Table of minimum optical phonon frequency, formation energy and mean nearest-neighbour distance for crystals of space group P3m1 that contain nitrogen

Ran 9 crystals of space group P3m1 that contain nitrogen in MACE with MACE-MPA-0. The table lists the resulting minimum optical phonon frequency, formation energy and mean nearest-neighbour distance. Mean atomic mass was taken from the chemical formula. No calculation involved.

| crystal | min. optical phonon at Γ (cm⁻¹) | mean atomic mass (u) | formation energy (eV/atom) | mean nearest-neighbour distance (Å) |
|---|---|---|---|---|
| In2BN3 | -165.6 | 47.08 | 0.23 | 1.862 |
| YGa4BN6 | -82.0 | 38.55 | -0.47 | 1.885 |
| Ru2Mo2CN3 | -50.9 | 56.01 | 0.12 | 2.087 |
| TaMo5N6 | 25.4 | 62.06 | -0.31 | 1.989 |
| YAl2GaN4 | 48.9 | 33.58 | -1.08 | 1.966 |
| Ti2NiCN2 | 60.6 | 32.41 | -0.80 | 2.045 |
| TiNb4CN4 | 65.4 | 48.75 | -0.95 | 2.211 |
| HfCr5CN5 | 72.8 | 43.38 | -0.49 | 2.059 |
| ZrTiMo2N4 | 86.9 | 48.38 | -0.88 | 2.175 |

The minimum optical phonon frequency of ZrTiMo2N4 is the highest here, 86.9 cm⁻¹. That of In2BN3 is the lowest, -165.6 cm⁻¹. Mean nearest-neighbour distance and minimum optical phonon frequency tend to rise together here. There are exceptions. Compare Ru2Mo2CN3 and YAl2GaN4. Ru2Mo2CN3 has the larger mean nearest-neighbour distance, 2.087 Å against 1.966 Å. But its minimum optical phonon frequency is lower, -50.9 cm⁻¹ against 48.9 cm⁻¹. Mean minimum optical phonon frequency for the 3 crystals that contain titanium: 71.0 cm⁻¹. For the rest: -25.2 cm⁻¹. The table lists some phonon frequencies as negative. These are imaginary frequencies. They show that this form of the structure is not stable.